This page collects calculated defect formation energy, outward shift of the neighbours and maximum shift of a host atom for 13 selenium vacancies. The calculations used PBE as implemented in GPAW 26.7.0.

| crystal | crystal structure | defect | defect formation energy (eV) | mean outward shift of neighbours (Å) | max. shift of a host atom (Å) |
|---|---|---|---|---|---|
| Sc2MnSe4 | spinel | Se vacancy, cell of 27 atoms | 3.5 | 0.8 | 1.996 |
| Hf3Se2S4 | – | Se vacancy (site 2 of 2), sheet, cell of 26 atoms | 3.1 | 0.3 | 0.330 |
| GeSe2 | – | Se vacancy, sheet, cell of 35 atoms | -0.4 | 0.3 | 0.311 |
| HfSn2Se2S4 | – | Se vacancy (next to 3 Sn), sheet, cell of 26 atoms | 0.8 | 0.2 | 0.531 |
| Cd4Se3S | Pm-3m | Se vacancy, cell of 31 atoms | 1.4 | 0.1 | 0.226 |
| Zn2TeSe | P3m1 | Se vacancy (site 1 of 3), cell of 35 atoms | 3.2 | 0.0 | 1.017 |
| HfSiSe | P4/nmm | Se vacancy, cell of 23 atoms | 3.6 | 0.0 | 0.027 |
| Ga2SeS | – | Se vacancy, sheet, cell of 47 atoms | 2.1 | -0.1 | 0.554 |
| As4Se3S3 | – | Se vacancy (site 3 of 3), sheet, cell of 29 atoms | 1.0 | -0.1 | 0.563 |
| ZnCd5Se5S | Pm | Se vacancy (site 4 of 5), cell of 23 atoms | 2.7 | -0.1 | 0.718 |
| Na2SeO4 | Fddd | Se vacancy, cell of 27 atoms | 10.6 | -0.4 | 0.373 |
| Ge2SeS | – | Se vacancy, sheet, cell of 31 atoms | 2.0 | -0.4 | 0.677 |
| Ga2FeSe4 | P-42m | Se vacancy, cell of 27 atoms | 2.6 | -0.5 | 0.565 |

The largest maximum shift of a host atom in the table belongs to the Se vacancy in Sc2MnSe4 (1.996 Å), the smallest to the Se vacancy in HfSiSe (0.027 Å). No clear trend connects the maximum shift of a host atom with the outward shift of the neighbours here. All defects are treated as neutral. Defect energies refer to exchange of atoms with the pure elements.